Net spin moments per atom across crystals that contain oxygen

We ran LDA calculations in CP2K 2026.2 on 13 crystals that contain oxygen, and the table shows the resulting net spin moments per atom. The mean atomic mass is not a result of the calculations but follows directly from the chemical formula.

```
crystal    structure  mean atomic mass (u)  net moment per atom (μB)
InCuSn2O6       Amm2                 51.18                      0.02
MgCu2O4       spinel                 30.77                      0.00
MnO2            Pnnm                 28.98                      0.00
ZnNi2O4       I4_1/a                 35.25                      0.28
NiSb2O6        P-31m                 44.25                      0.22
TiVO4         P2_1/c                 27.13                      0.17
NaNiO2          C2/m                 28.42                      0.25
BiFeO3          P4mm                 62.56                      0.00
TiMnPb2O6     P4/mmm                 61.32                      0.30
MnO        rock salt                 35.47                      2.22
VO2         P4_2/mnm                 27.65                      0.31
Cr2CoNiO8       C2/m                 29.13                      0.00
TiGaO3           R3c                 33.12                      0.20
```

A similar mean atomic mass does not guarantee a similar net spin moment per atom, as ZnNi2O4 and MnO show. Their mean atomic mass values are 35.25 u and 35.47 u, but their net spin moment per atom values are 0.28 μB and 2.22 μB. The net spin moment per atom does not follow the mean atomic mass in any recognisable pattern across this set. Averaged over the 3 crystals that contain manganese, the net spin moment per atom is 0.84 μB, compared with 0.15 μB for the rest.